**Films that contain gallium: calculated electron affinity, band gap and ionisation energy**

Using GPAW 26.7.0 with PBE, electron affinity, band gap and ionisation energy were calculated for 13 films that contain gallium. The table gives the results. All calculations start from structures relaxed with r2SCAN.

```
crystal           crystal structure    film  electron affinity (eV)  band gap (eV)  ionisation energy (eV)
Al2GaAs3(11-20)                P3m1   4.0 Å                     3.5            1.9                     5.4
AlGaIn2P4(010)                   Cm   4.0 Å                     3.5            2.0                     5.5
GaAlSb2(010)                 Pmc2_1   7.5 Å                     3.8            0.8                     4.6
AlGa2N3(100)                   Imm2   6.3 Å                     3.8            2.0                     5.7
AlGa2SbAs2(100)               I-4m2   8.2 Å                     4.0            0.8                     4.8
Ga3Sb2P(010)                   Imm2  12.5 Å                     4.0            0.3                     4.4
GaN(110)                zinc blende   8.0 Å                     4.1            1.6                     5.7
GaP(110)                zinc blende  17.5 Å                     4.1            1.1                     5.3
Al4GaAs5(010)                    Cm   8.0 Å                     4.1            1.2                     5.3
AlGaBAs3(11-20)                P3m1   9.6 Å                     4.2            0.7                     4.9
Al2GaSb2As(010)                Imm2  19.1 Å                     4.2            0.5                     4.8
AlGaInAs3(11-20)               P3m1   6.2 Å                     4.6            0.5                     5.0
Ga3Sb2As(010)                  Imm2   6.3 Å                     4.7            0.1                     4.8
```

The band gap mostly follows the ionisation energy: the higher the one, the larger the other, with some exceptions. Not every pair fits. AlGaInAs3(11-20) has 5.0 eV for the ionisation energy and GaAlSb2(010) has 4.6 eV, but the band gap of AlGaInAs3(11-20) (0.5 eV) is smaller than that of GaAlSb2(010) (0.8 eV). Averaged over the 5 crystals that contain antimony, the band gap is 0.5 eV, against 1.4 eV for the rest.